### Calculated mean nearest-neighbour distance and net spin moment per atom of films with (100) faces

Each of the 15 films with (100) faces in the table has its mean nearest-neighbour distance and net spin moment per atom from a calculation with PBEsol, run in VASP 6.6.1.

| crystal | crystal structure | film | mean nearest-neighbour distance (Å) | net moment per atom (μB) |
|---|---|---|---|---|
| Fe3Co(100) | Pmma | 7.9 Å | 2.39 | 2.369 |
| Fe4Co(100) | C2/m | 17.1 Å | 2.39 | 2.358 |
| CoAgIr(100) | Imm2 | 4.0 Å | 2.48 | 0.882 |
| LiNiO2(100) | C2/m | 7.1 Å | 1.86 | 0.248 |
| Co2Pd(100) | Immm | 6.5 Å | 2.41 | 1.367 |
| FeNi4Pd2(100) | C2/m | 4.2 Å | 2.44 | 0.959 |
| AlCoRu(100) | I4mm | 7.1 Å | 2.44 | 0.457 |
| NbCrO4(100) | I-4m2 | 3.9 Å | 1.88 | 0.500 |
| CeBiS2O(100) | P4/nmm | 6.0 Å | 2.53 | 0.085 |
| VO2(100) | P4_2/mnm | 11.3 Å | 1.84 | 0.333 |
| KMnCuS2(100) | I-4m2 | 5.8 Å | 2.42 | 0.869 |
| CoNiCu2(100) | I-4m2 | 3.5 Å | 2.36 | 0.546 |
| ErTaO4(100) | I-4m2 | 8.0 Å | 1.96 | 0.500 |
| Co2C(100) | Pnnm | 8.6 Å | 1.86 | 0.273 |
| Co3Pd(100) | Imm2 | 3.9 Å | 2.35 | 1.505 |

The mean nearest-neighbour distance does not follow the net spin moment per atom in any clear way within this set. CeBiS2O(100) has the largest mean nearest-neighbour distance in the table, 2.53 Å, and VO2(100) has the smallest, at 1.84 Å.